# Data brief on films that contain selenium: ionisation energy, electron affinity and minimum direct gap

Below are the ionisation energy, electron affinity and minimum direct gap of 14 films that contain selenium, each calculated with PBEsol using ABINIT.

| crystal | crystal structure | film | ionisation energy (eV) | electron affinity (eV) | minimum direct gap (eV) |
|---|---|---|---|---|---|
| Li2Se(111) | antifluorite | 13.7 Å | 4.568 | 1.476 | 3.2 |
| Sc2GeTe3Se(100) | Imm2 | 8.6 Å | 4.614 | 4.247 | 0.6 |
| Al6SeC3S2(10-10) | – | 10 Å, Al at the surface | 4.858 | 3.325 | 1.5 |
| LiAgSe(100) | P2_1 | 12.3 Å | 4.961 | 3.668 | 1.4 |
| TeSe(100) | C2 | 22.3 Å | 5.106 | 4.859 | 0.5 |
| Hg5TeSe2S2(100) | Imm2 | 8.7 Å | 5.154 | 4.738 | 0.4 |
| ZnHg4Se5(11-20) | R3m | 6.4 Å | 5.368 | 4.519 | 0.8 |
| ZnSe(110) | – | 10 Å, Se at the surface | 5.649 | 3.863 | 1.8 |
| CdSe(110) | zinc blende | 17.2 Å | 5.669 | 4.712 | 1.0 |
| Hg2SeS(11-20) | P3m1 | 6.4 Å | 5.678 | 4.450 | 1.2 |
| Ti3Sn3Se2S10(110) | – | 8 Å, Se at the surface | 6.075 | 5.525 | 0.6 |
| Ti3Se2O4(001) | – | 7 Å, Se at the surface | 6.200 | 5.570 | 0.6 |
| Be4CdSe2S3(11-20) | R3m | 5.4 Å | 6.209 | 3.902 | 2.3 |
| Ti2SeO3(101) | – | 10 Å, Se at the surface | 6.363 | 5.490 | 0.9 |

For minimum direct gap, the range runs from 0.4 eV for Hg5TeSe2S2(100) up to 3.2 eV for Li2Se(111). As a rule, the minimum direct gap is smaller where the electron affinity is larger, with some exceptions. CdSe(110) and Sc2GeTe3Se(100) do not fit the tendency. With 4.712 eV against 4.247 eV, CdSe(110) has the larger electron affinity, while its minimum direct gap of 1.0 eV is larger than the 0.6 eV of Sc2GeTe3Se(100). A second exception: Ti3Sn3Se2S10(110) has the larger electron affinity (5.525 eV against 4.738 eV for Hg5TeSe2S2(100)), yet its minimum direct gap is larger (0.6 eV against 0.4 eV). The crystals that contain tellurium, 3 in number, average 0.5 eV in minimum direct gap, while the rest average 1.4 eV.